## Table of band gap and effective hole mass for crystals of space group P-4m2

Here are 6 crystals of space group P-4m2 with their band gap and effective hole mass. The values were calculated with rSCAN, using GPAW. For the crystal structures, a relaxation with another method, PBEsol, was done first. The mean atomic mass column did not need any calculation, since it comes straight from the chemical formula.

```
crystal   band gap (eV)  hole mass (mₑ)  mean atomic mass (u)
AlInAs2           1.184           0.166                 72.91
ZnCdTe2           1.412           0.215                108.25
Ga3InP4           1.777           0.233                 55.99
Al3InP4           1.867           0.339                 39.96
MgCdTe2           2.025           0.332                 97.98
Be4Te3Se          2.219           0.308                 62.23
```

The effective hole mass is largest for Al3InP4 (0.339 mₑ) and smallest for AlInAs2 (0.166 mₑ). As a rough guide, the crystals whose effective hole mass is larger are mostly also the ones whose band gap is larger. An example that does not fit is Al3InP4, whose effective hole mass of 0.339 mₑ is larger than the 0.308 mₑ of Be4Te3Se, while its band gap, at 1.867 eV, is smaller than the 2.219 eV of Be4Te3Se.